Debye temperature, Young's modulus, formation energy and Poisson's ratio in crystals of space group Pm that contain oxygen

The table holds calculated Debye temperature, Young's modulus, formation energy and Poisson's ratio. It covers 10 crystals of space group Pm that contain oxygen. The calculations used MACE-MPA-0+D3(BJ) in MACE 0.3.16.

| crystal | elastic Debye temperature (K) | Young's modulus (GPa) | formation energy (eV/atom) | Poisson's ratio |
|---|---|---|---|---|
| HfSiGeSnO8 | 614.8 | 291.01 | −2.518 | 0.274 |
| Ba2SeSO6 | 299.0 | 64.66 | −2.293 | 0.287 |
| MgZn2Sn3O6 | 288.7 | 67.61 | −1.525 | 0.333 |
| Mg2Zn5CdO8 | 386.1 | 99.52 | −1.820 | 0.367 |
| Mg2Zn4GaIn3O12 | 371.4 | 99.60 | −1.839 | 0.368 |
| Mg2ZnCdO4 | 375.6 | 87.99 | −2.084 | 0.369 |
| Mg2Zn4Ga3InO12 | 407.7 | 110.88 | −1.928 | 0.373 |
| Mg2Zn3Cd3O8 | 324.6 | 79.45 | −1.704 | 0.381 |
| Mg2ZnCd5O8 | 277.5 | 64.54 | −1.599 | 0.397 |
| Zn5Hg3O8 | 241.3 | 65.22 | −1.085 | 0.401 |

The formation energy is highest for Zn5Hg3O8, −1.085 eV/atom, and lowest for HfSiGeSnO8, −2.518 eV/atom. There is a negative tendency. Where the formation energy is higher, the Debye temperature is mostly lower. An exception: Mg2Zn5CdO8 has a higher formation energy than Ba2SeSO6 (−1.820 eV/atom against −2.293 eV/atom). Its Debye temperature is higher all the same (386.1 K against 299.0 K).